Calculated values (r2SCAN, the unnamed code) of the lattice parameter a and density are tabulated for 9 crystals of space group Im-3. Unlike the other columns, the mean atomic mass is fixed by the formula.

```
crystal     a (Å)  density (g/cm³)  mean atomic mass (u)
LaRu4P12   8.0847              5.7                 53.82
EuRu4P12   8.0682              5.9                 54.58
NaNi4Sb12  9.2429              7.2                101.11
IrP3       8.0432              7.3                 71.29
IrAs3      8.5147              9.0                104.25
IrSb3      9.3271              9.1                139.38
LaOs4Sb12  9.3672              9.5                138.88
EuOs4Sb12  9.3727              9.6                139.65
IrBi3      9.7261             11.8                204.79
```

The lattice parameter a ranges from 8.0432 Å for IrP3 to 9.7261 Å for IrBi3. A tendency is seen for the lattice parameter a to be larger in crystals whose mean atomic mass is higher. Against the tendency, the lattice parameter a of IrP3 is smaller than that of LaRu4P12 (8.0432 Å against 8.0847 Å), although IrP3 has the higher mean atomic mass (71.29 u against 53.82 u). Split by whether they contain phosphorus, the crystals give mean lattice parameters a of 8.0654 Å (3 crystals) and 9.2584 Å (the rest).